## Calculated minimum direct gap and electron affinity for films with (100) faces

The table lists the minimum direct gap and electron affinity of 15 films with (100) faces, calculated with PBE in VASP.

| crystal | crystal structure | film | minimum direct gap (eV) | electron affinity (eV) |
|---|---|---|---|---|
| HfO2(100) | Pca2_1 | 10.5 Å | 4.16 | 2.878 |
| K4NaCl5(100) | C2/m | 6.4 Å | 3.02 | 1.953 |
| GeO2(100) | Pbcn | 6.6 Å | 2.01 | 6.514 |
| Mg5Te2S3(100) | I-4m2 | 4.3 Å | 1.81 | 3.069 |
| InHO2(100) | Pmn2_1 | 10.0 Å | 1.56 | 4.967 |
| Cd3Br4F2(100) | I4/mmm | 4.1 Å | 1.54 | 4.969 |
| NaBiSeS(100) | Pmn2_1 | 6.3 Å | 1.43 | 3.340 |
| ZnAg2SiSe4(100) | I-4 | 12.0 Å | 1.39 | 4.544 |
| Cd3Te2S(100) | I-4m2 | 6.8 Å | 1.19 | 4.106 |
| Ga3SbAsP(100) | Imm2 | 4.1 Å | 0.85 | 3.877 |
| BaCdSbF(100) | P4/nmm | 9.3 Å | 0.80 | 2.375 |
| Si2GeC(100) | Pmn2_1 | 6.9 Å | 0.76 | 4.439 |
| YSc5N6(100) | C2/m | 9.7 Å | 0.70 | 2.970 |
| Ga3SbAs2(100) | I-4m2 | 8.4 Å | 0.63 | 4.042 |
| In5Sb4As(100) | I-4m2 | 9.3 Å | 0.58 | 4.017 |

The minimum direct gap and the electron affinity did not follow each other in any evident way. The extremes of the electron affinity were 6.514 eV for GeO2(100) and 1.953 eV for K4NaCl5(100).